### Computed effective hole mass and minimum direct gap for a set of crystals that contain oxygen

Using Quantum ESPRESSO at the WC level, we calculated the effective hole mass and minimum direct gap of 11 crystals that contain oxygen. The results are tabulated below. Structural relaxation was carried out separately, using r2SCAN, before the properties were calculated. Some of the crystals considered here exist only on paper, and the calculations do not show which of them can be made.

```
crystal     structure  hole mass (mₑ)  minimum direct gap (eV)
TiO2             Pbca             1.5                      2.3
Ta3SbN4O4          Cm             1.3                      2.3
ZrHfPb2O6         R3m             0.9                      3.0
Al2AgAuO4       P-6m2             0.5                      1.8
LaScAl2O6       P-3m1             1.7                      3.7
Ta2PbBi2O9     I4/mmm             0.8                      2.6
Mg4SiGeO8        P3m1             3.7                      4.0
Tl3SeO4F       I4/mcm             0.9                      2.9
TiGeN2O            Cc             2.0                      2.7
SrTi2PbO6      P4/mmm             0.5                      1.6
ZrHfO4             Pc             1.9                      4.3
```

Crystals with a larger minimum direct gap generally have a larger effective hole mass as well, although the trend is not without exceptions. The tendency does not hold for ZrHfPb2O6 and TiO2. The minimum direct gap is 3.0 eV for ZrHfPb2O6 and 2.3 eV for TiO2, while the effective hole mass is 0.9 mₑ and 1.5 mₑ respectively, so the effective hole mass of ZrHfPb2O6 is smaller. LaScAl2O6 and TiGeN2O provide a further counter-example. The minimum direct gap is larger for LaScAl2O6 than for TiGeN2O, at 3.7 eV and 2.7 eV respectively, whereas the effective hole mass of LaScAl2O6 (1.7 mₑ) is smaller than that of TiGeN2O (2.0 mₑ). The 3 crystals that contain lead have a mean effective hole mass of 0.7 mₑ, compared with 1.7 mₑ for the rest.